# Values of ionisation energy, electron affinity and band gap for films with (11-20) faces that contain tellurium

Listed here are the ionisation energy, electron affinity and band gap of 6 films with (11-20) faces that contain tellurium. Each value was computed with LDA in Quantum ESPRESSO. The geometries come from an earlier relaxation with PBE.

| crystal | crystal structure | film | ionisation energy (eV) | electron affinity (eV) | band gap (eV) |
|---|---|---|---|---|---|
| Hg2TeSe(11-20) | P3m1 | 9.1 Å | 5.51 | 4.885 | 0.63 |
| GeTe(11-20) | R3m | 16.9 Å | 5.03 | 4.405 | 0.63 |
| Zn4CdTe2S3(11-20) | R3m | 8.3 Å | 5.76 | 4.226 | 1.54 |
| Cd2TeS(11-20) | – | 8 Å, Te at the surface | 5.87 | 4.227 | 1.64 |
| NaAuTe(11-20) | P6_3/mmc | 9.4 Å | 5.34 | 3.508 | 1.83 |
| ZnBeTeS(11-20) | R3m | 7.8 Å | 5.55 | 3.691 | 1.86 |

The electron affinity is largest for Hg2TeSe(11-20) (4.885 eV) and smallest for NaAuTe(11-20) (3.508 eV). A larger band gap goes with a smaller electron affinity in most cases here. Cd2TeS(11-20) and Zn4CdTe2S3(11-20) go against this. The band gap of Cd2TeS(11-20) is larger, 1.64 eV against 1.54 eV. Yet its electron affinity is larger, 4.227 eV against 4.226 eV.